Data on crystals of space group F-43m: lattice parameters a

Calculated with r2SCAN+D3(BJ)-ATM in the unnamed code, the lattice parameters a of 8 crystals of space group F-43m are set out below. Unlike the other values, the mean atomic mass is fixed by the formula and was not calculated.

```json
[
  {"crystal": "BaNaTiBiO6", "mean atomic mass (u)": 51.32, "a (Å)": 8.077},
  {"crystal": "HfSiO4", "mean atomic mass (u)": 45.10, "a (Å)": 8.191},
  {"crystal": "ZrSiO4", "mean atomic mass (u)": 30.55, "a (Å)": 8.234},
  {"crystal": "Zn4SiSnO8", "mean atomic mass (u)": 38.31, "a (Å)": 8.393},
  {"crystal": "HfGeO4", "mean atomic mass (u)": 52.52, "a (Å)": 8.447},
  {"crystal": "HfSnO4", "mean atomic mass (u)": 60.20, "a (Å)": 8.897},
  {"crystal": "Ga8SbP7", "mean atomic mass (u)": 56.02, "a (Å)": 11.038},
  {"crystal": "Ga8Sb7P", "mean atomic mass (u)": 90.07, "a (Å)": 12.049}
]
```

At 12.049 Å, the lattice parameter a of Ga8Sb7P is the largest in the table. The lattice parameter a of BaNaTiBiO6, at 8.077 Å, is the smallest. Crystals with a higher mean atomic mass tend to have a larger lattice parameter a as well. Compare BaNaTiBiO6 with ZrSiO4: the mean atomic mass is 51.32 u for BaNaTiBiO6 and 30.55 u for ZrSiO4, so higher for BaNaTiBiO6, whereas the lattice parameter a of BaNaTiBiO6, 8.077 Å, is smaller than that of ZrSiO4, 8.234 Å. The lattice parameter a grows with every step down the group, as the series HfSiO4 8.191 Å, HfGeO4 8.447 Å, HfSnO4 8.897 Å shows.